The formation energy and Debye temperature of crystals of two elements

The table below lists the formation energy and Debye temperature of 13 crystals of two elements. I calculated all values with r2SCAN in VASP.

```
crystal	structure	formation energy (eV/atom)	elastic Debye temperature (K)
GeC	wurtzite	0.3164	752.3
MnAg3	Cu3Au type	0.0611	246.0
SrCa3	Cu3Au type	0.0137	184.8
HgSe	wurtzite	-0.2361	141.4
GaP	P4_2/mnm	-0.4301	392.8
Ga2Ru	Fddd	-0.4434	447.1
TaSi2	P6_422	-0.4479	558.4
NbIr3	Cu3Au type	-0.6886	458.4
MgS	NiAs type	-1.6531	547.4
SnO2	Pbcn	-1.8853	527.8
EuTe	rock salt	-1.9851	192.4
SrTe	rock salt	-2.0418	214.0
SiO2	C2/m	-2.8616	1041.7
```

If I sort the crystals by formation energy, the Debye temperatures show no clear pattern along the list.